# Distance to the site's neighbours and change in volume per atom in magnesium-doped crystals

The values in the following table are the distance to the site's neighbours and change in volume per atom of 6 magnesium-doped crystals. I obtained them from PET-MAD-S 1.6 calculations carried out in UPET 0.3.1.

\begin{tabular}{lrrrr}
\hline
crystal & crystal structure & defect & mean distance to neighbours (Å) & change in volume (\%) \\
\hline
Ag & fcc & Mg-doped, cell of 27 atoms & 2.91 & 0.079 \\
Ga4In2Sb3P3 & Pmm2 & Mg-doped, cell of 24 atoms & 2.71 & 0.449 \\
LiH & R-3m & Mg-doped, −2.4\% biaxial strain in the (111) plane, cell of 54 atoms & 1.93 & 0.464 \\
Zn2CdSe3 & P6\_3mc & Mg-doped, cell of 36 atoms & 2.57 & 0.821 \\
MoP & WC type & Mg-doped, cell of 36 atoms & 2.53 & 0.969 \\
Ga3AlN4 & P-43m & Mg-doped, cell of 32 atoms & 2.05 & 1.572 \\
\hline
\end{tabular}

A larger distance to the site's neighbours mostly goes with a smaller change in volume per atom in this table. Compare Mg-doped MoP and Mg-doped LiH. Although the distance to the site's neighbours of Mg-doped MoP (2.53 Å) is larger than that of Mg-doped LiH (1.93 Å), the change in volume per atom of Mg-doped MoP (0.969 %) is larger than that of Mg-doped LiH (0.464 %). No crystal here exceeds the distance to the site's neighbours of Mg-doped Ag, which is 2.91 Å, and none falls below that of Mg-doped LiH, which is 1.93 Å.